**Table of formation energy and mean nearest-neighbour distance for crystals that contain tantalum**

The values of formation energy and mean nearest-neighbour distance shown here for 19 crystals that contain tantalum come from PBE calculations carried out in Quantum ESPRESSO. The mean atomic mass depends only on the formula, so it is not an outcome of the calculations.

| crystal | formation energy (eV/atom) | mean nearest-neighbour distance (Å) | mean atomic mass (u) |
|---|---|---|---|
| TaHg3 (Cu3Au type) | 0.44 | 3.07 | 195.7 |
| TaWGe4 (P4/mmm) | -0.06 | 2.74 | 109.2 |
| TiTaMo10 (I4/mmm) | -0.09 | 2.73 | 99.0 |
| TaMo4 (Fmmm) | -0.06 | 2.73 | 113.0 |
| Ta6AuSb (Pm-3) | -0.02 | 2.71 | 175.6 |
| Zr2TiTaSi4 (Pmm2) | -0.45 | 2.64 | 65.5 |
| TaAs2 (C2/m) | -0.47 | 2.63 | 110.3 |
| ScTaPb2S6 (Pmna) | -0.94 | 2.54 | 83.3 |
| Zr3Hf2TaN6 (P3m1) | -1.60 | 2.26 | 74.6 |
| Hf3TaN4 (R-3m) | -1.51 | 2.25 | 96.6 |
| ZrTaCN (R3m) | -1.13 | 2.24 | 74.5 |
| TaHgO3 (cubic perovskite) | -1.83 | 2.19 | 85.9 |
| Ta2VN3 (P-6m2) | -1.13 | 2.17 | 75.8 |
| Ta6CN2 (P-31c) | -0.85 | 2.17 | 125.1 |
| TaNbVC3 (I4mm) | -0.55 | 2.14 | 60.1 |
| KNaTa2O6 (R3) | -2.63 | 2.06 | 52.0 |
| NaLiTa2O6 (R3) | -2.66 | 2.00 | 48.8 |
| Li8TaO6 (R-3) | -2.01 | 1.93 | 22.2 |
| TaNb3O10 (Pm) | -2.67 | 1.86 | 44.3 |

Of all the entries, TaHg3 comes out with the highest formation energy (0.44 eV/atom) and TaNb3O10 with the lowest formation energy (-2.67 eV/atom). On the whole, crystals with a higher formation energy also have a larger mean nearest-neighbour distance, though the trend is not strict. One exception is TaNbVC3 against Zr3Hf2TaN6: TaNbVC3 has the higher formation energy (-0.55 eV/atom against -1.60 eV/atom), yet its mean nearest-neighbour distance is smaller, at 2.14 Å compared with 2.26 Å. The mean formation energy is -2.36 eV/atom for the 5 crystals that contain oxygen and -0.60 eV/atom for all the others.